The table lists the ionisation energy, band gap and electron affinity of 14 films with (10-10) faces, calculated with HSE06@PBE in GPAW. The geometries come from an earlier relaxation with another method, PBE.

```
crystal	crystal structure	film	ionisation energy (eV)	band gap (eV)	electron affinity (eV)
Al5GaAs6(10-10)	P31m	6.1 Å	5.832	1.552	4.28
AlN(10-10)	wurtzite	8.1 Å	6.523	3.745	2.78
InAs(10-10)	–	8 Å, As at the surface	5.256	1.278	3.98
Mg2Zn3SnSe3S3(10-10)	P31m	6.0 Å	5.333	1.924	3.41
ZnS(10-10)	P6_3mc	11.1 Å	5.901	1.994	3.91
LiMgP(10-10)	P-62m	5.7 Å	4.372	1.038	3.33
SiC(10-10)	P6_3mc	8.0 Å, H-capped	5.628	3.766	1.86
AlSb(10-10)	wurtzite	3.8 Å	5.584	2.473	3.11
Al3Ga3Sb3As2P(10-10)	P31m	18.8 Å	4.812	0.995	3.82
Mg6Te2SeS3(10-10)	P31m	12.8 Å	6.483	3.333	3.15
ZnO(10-10)	wurtzite	14.2 Å	7.356	2.445	4.91
BN(10-10)	wurtzite	4.4 Å	6.574	5.543	1.03
GaN(10-10)	–	11 Å, Ga at the surface	6.510	2.635	3.88
MgZnO2(10-10)	R-3m	4.4 Å	5.601	2.502	3.10
```

Where the band gap is larger, the ionisation energy tends to be higher as well. An exception: SiC(10-10) has a larger band gap than ZnO(10-10) (3.766 eV against 2.445 eV), and still its ionisation energy of 5.628 eV is lower than that of ZnO(10-10), 7.356 eV.